Band gap, mean nearest-neighbour distance and density of crystals of space group Pm that contain arsenic

The band gap, mean nearest-neighbour distance and density shown for these 11 crystals of space group Pm that contain arsenic come from r2SCAN calculations run in VASP.

```
crystal,band gap (eV),mean nearest-neighbour distance (Å),density (g/cm³)
Al5InSbAs5,1.3,2.49,4.17
Al2Ga3InAs6,1.0,2.46,4.83
Ga3InAs2P2,1.2,2.41,4.88
Sc3GaIn2As2N8,0.5,2.00,4.99
AlGa2InAs4,0.6,2.48,4.99
B5Sb3As8,0.0,2.11,5.03
AlB3Sb2As2,0.0,2.22,5.07
AlIn2Sb2As,0.3,2.64,5.15
Ga4Sb2AsP,0.0,2.46,5.19
In2BSb2As,0.0,2.44,5.75
AlIn7AsN7,0.0,2.12,6.42
```

The highest density is found for AlIn7AsN7 and the lowest for Al5InSbAs5, with 6.42 g/cm³ and 4.17 g/cm³. In most cases, a crystal with a larger band gap has a lower density. AlIn2Sb2As runs against this: its band gap is larger than that of B5Sb3As8 (0.3 eV against 0.0 eV), yet its density is higher (5.15 g/cm³ against 5.03 g/cm³).